## Table of volume per atom and elastic constant C13 for crystals of space group P3m1

13 crystals of space group P3m1. Columns: volume per atom and elastic constant C13. Values calculated with MACE-MPA-0, run in MACE 0.3.16.

| crystal | volume per atom (Å³) | C13 (GPa) |
|---|---|---|
| TiCrMoN3 | 9.406 | 194.80 |
| VMoSiC | 11.963 | 126.61 |
| Co2NiRh | 11.993 | 117.79 |
| TaNbCo8Mo2 | 12.509 | 158.39 |
| HfSi3Ge2C2 | 15.077 | 79.61 |
| Li3Ag3AsP | 17.212 | 26.04 |
| In3NiAg | 20.647 | 50.92 |
| Ga2InAsP2 | 23.775 | 37.88 |
| InCuSnBi | 26.381 | 34.08 |
| AlIn5As2P4 | 26.527 | 35.39 |
| Ge2SnTeSe2 | 26.893 | 21.93 |
| AlBiAsP | 26.932 | 35.64 |
| AlGaBi2 | 33.015 | 30.21 |

In most rows a larger volume per atom goes with a lower elastic constant C13. Counterexample: volume per atom of AlBiAsP is larger than that of Li3Ag3AsP (26.932 Å³, 17.212 Å³), yet the elastic constant C13 of AlBiAsP is higher (35.64 GPa, 26.04 GPa). Mean volume per atom: 11.293 Å³ for the 3 crystals that contain molybdenum, 22.845 Å³ for the others. AlGaBi2 has the largest volume per atom in the table, 33.015 Å³. TiCrMoN3 has the smallest, 9.406 Å³.